For this comparison I took 11 crystals that contain titanium and calculated their density and mean nearest-neighbour distance with PET-OMAD-S, using UPET.

| crystal | structure | density (g/cm³) | mean nearest-neighbour distance (Å) |
|---|---|---|---|
| Ti2Ir | I4/mcm | 9.73 | 2.62 |
| ZrHf2Ti2N5 | C2/m | 9.54 | 2.17 |
| PbTiO3 | I4/mcm | 8.36 | 2.11 |
| BaSrHfTiO6 | Pmmm | 6.94 | 2.15 |
| TiCu | P4/mmm | 6.79 | 2.67 |
| ZrTi2TaSi4 | Cmmm | 6.48 | 2.62 |
| Ti3TaSi4 | Pm | 6.21 | 2.47 |
| HfTi3O8 | C2/m | 5.76 | 1.96 |
| BaSrTi2O6 | Pmm2 | 5.65 | 2.07 |
| Ti6AlNi | Pm-3 | 5.09 | 2.46 |
| TiAl | CsCl type | 3.97 | 2.73 |

The mean nearest-neighbour distances range from 1.96 Å for HfTi3O8 up to 2.73 Å for TiAl. There is no obvious pattern connecting the mean nearest-neighbour distance with the density in this set. The mean nearest-neighbour distance barely separates ZrHf2Ti2N5 (2.17 Å) from BaSrHfTiO6 (2.15 Å). The density does, at 9.54 g/cm³ against 6.94 g/cm³.